**Calculated effective electron mass and maximum zone-centre phonon frequency without LO shift of crystals of three elements**

Calculations with Quantum ESPRESSO at the AM05 level furnish the effective electron mass and maximum zone-centre phonon frequency without LO shift of the 9 crystals of three elements collected in the following table.

```
crystal	electron mass (mₑ)	max. phonon at Γ, no LO shift (cm⁻¹)
VFeBi (half-Heusler)	0.6	255.7
ZrCoAs (half-Heusler)	2.3	258.7
CaLiP (P-62m)	0.3	396.8
BaZrO3 (cubic perovskite)	0.5	485.5
LuYO3 (P3m1)	0.8	515.4
BaTiO3 (R3m)	1.2	529.2
LaScO3 (P3m1)	1.0	576.6
BaGeO3 (Amm2)	0.2	719.5
TiCO4 (F-43m)	2.5	1150.5
```

As far as these crystals are concerned, the maximum zone-centre phonon frequency without LO shift and the effective electron mass seem to vary independently. Of the crystals in the table, TiCO4 has the largest effective electron mass, at 2.5 mₑ, and BaGeO3 the smallest, at 0.2 mₑ. With maximum zone-centre phonon frequencies without LO shift of 255.7 cm⁻¹ and 258.7 cm⁻¹, VFeBi and ZrCoAs are hardly distinguishable in this respect, yet the effective electron mass is 0.6 mₑ for the one and 2.3 mₑ for the other.